Crystals that contain ruthenium: calculated c-axis Drude plasma energy and longitudinal speed of sound

Calculated values of the c-axis Drude plasma energy and longitudinal speed of sound for 10 crystals that contain ruthenium are summarized below. The calculations used PBEsol as implemented in the unnamed plane-wave code. These results do not indicate whether the crystals can all be made. Some of them have so far existed only on paper.

| crystal | c-axis Drude plasma energy (eV) | longitudinal speed of sound (km/s) |
|---|---|---|
| AlRu2Si (P4/mmm) | 6.26 | 7.1 |
| IrRu2 (CdI2 type) | 7.95 | 6.5 |
| AlRu3Mo2 (P4/mmm) | 4.86 | 6.4 |
| TiNb2Ru3 (P4/mmm) | 5.09 | 5.9 |
| AlCuRu2 (I-4m2) | 3.90 | 5.9 |
| Al3AuRu2 (P4/mmm) | 4.18 | 5.8 |
| TiCuRuW (P4mm) | 2.48 | 5.5 |
| AlCuIrRu (P4mm) | 3.18 | 5.5 |
| HfTaNbRu3 (P4mm) | 4.72 | 5.1 |
| Ta2CuRu (P4mm) | 3.44 | 5.0 |

Among these crystals, AlRu2Si has the highest longitudinal speed of sound, 7.1 km/s, and Ta2CuRu the lowest, 5.0 km/s. As a rule, though not without exceptions, the crystals with the higher c-axis Drude plasma energies also show the higher longitudinal speeds of sound. Compared with AlCuRu2, HfTaNbRu3 has a higher c-axis Drude plasma energy (4.72 eV versus 3.90 eV) but a longitudinal speed of sound that is lower (5.1 km/s versus 5.9 km/s), contrary to the general tendency. Ta2CuRu and TiCuRuW also depart from the trend. Although Ta2CuRu has the higher c-axis Drude plasma energy of the two, 3.44 eV compared with 2.48 eV, its longitudinal speed of sound is lower, 5.0 km/s against 5.5 km/s. A mean longitudinal speed of sound of 5.5 km/s is found for the 4 crystals that contain copper, compared with 6.1 km/s for the rest.